### Table of volume per atom and density: crystals of space group R3m

For 15 crystals of space group R3m, GPAW calculations at the LDA level give the volume per atom and density shown below. Mean atomic masses are fixed by the formulas and need no calculation.

| crystal | volume per atom (Å³) | mean atomic mass (u) | density (g/cm³) |
|---|---|---|---|
| Si3GeO8 | 17.97 | 23.74 | 2.19 |
| Mg2PBr | 25.88 | 39.87 | 2.56 |
| BeGeP2 | 16.95 | 35.90 | 3.52 |
| Si3Sn | 22.83 | 50.74 | 3.69 |
| SiGe2C | 16.09 | 46.34 | 4.78 |
| NbAg3TeS3 | 25.53 | 80.04 | 5.20 |
| GaAgSeS | 21.14 | 72.16 | 5.67 |
| GaCuSe2 | 21.13 | 72.80 | 5.72 |
| GaInSbAs | 27.62 | 95.31 | 5.73 |
| CdCu2O4 | 10.84 | 43.36 | 6.64 |
| BiSbTe2S | 28.63 | 123.60 | 7.17 |
| HgZnTe2 | 29.89 | 130.29 | 7.24 |
| HfGeO3 | 13.53 | 59.82 | 7.34 |
| GePbTe2 | 28.46 | 133.76 | 7.80 |
| GePbBi2 | 28.61 | 174.45 | 10.13 |

The mean atomic mass is mostly higher where the volume per atom is larger. Compare Mg2PBr with GaCuSe2. With 25.88 Å³, Mg2PBr has the larger volume per atom (against 21.13 Å³), yet its mean atomic mass of 39.87 u is lower than the 72.80 u of GaCuSe2. Volume per atom ranges from 10.84 Å³ for CdCu2O4 to 29.89 Å³ for HgZnTe2.